Crystals of space group Imm2 that contain tellurium: bulk modulus, minimum direct gap, Poisson's ratio and transverse speed of sound

Here we compare 12 crystals of space group Imm2 that contain tellurium by their bulk modulus, minimum direct gap, Poisson's ratio and transverse speed of sound. All values come from calculations with PBEsol in VASP 6.6.1. Some of these crystals exist only on paper, and calculations like these cannot show whether all of them can be made.

```
crystal      bulk modulus (GPa)  minimum direct gap (eV)  Poisson's ratio  transverse speed of sound (km/s)
ZnCdHgTe3                    44                     0.21             0.33                              1.58
Cd5TeSe2S2                   53                     0.26             0.36                              1.71
Cd3TeSeS                     51                     0.44             0.36                              1.65
MgCdHgTe3                    40                     0.59             0.35                              1.50
ZnCd2Te3                     44                     0.76             0.33                              1.69
Zn5Te2Se3                    58                     0.77             0.30                              2.19
Zn3Te2Se                     55                     1.03             0.30                              2.12
Zn3TeSeS                     63                     1.04             0.31                              2.33
MgZn2Cd2Te5                  43                     1.06             0.33                              1.73
Zn5TeSeS3                    66                     1.12             0.30                              2.46
Mg2Zn2CdTe5                  42                     1.36             0.33                              1.79
Mg3Te2Se                     40                     2.10             0.36                              1.86
```

Crystals with a higher transverse speed of sound mostly have a larger minimum direct gap as well. Compare Zn5Te2Se3 with MgZn2Cd2Te5: the transverse speed of sound is 2.19 km/s for Zn5Te2Se3 and 1.73 km/s for MgZn2Cd2Te5, while the minimum direct gap is 0.77 eV and 1.06 eV. So the crystal with the higher transverse speed of sound here has the smaller minimum direct gap. With 1.71 km/s and 1.73 km/s, Cd5TeSe2S2 and MgZn2Cd2Te5 almost match in transverse speed of sound, yet they reach a minimum direct gap of 0.26 eV and 1.06 eV.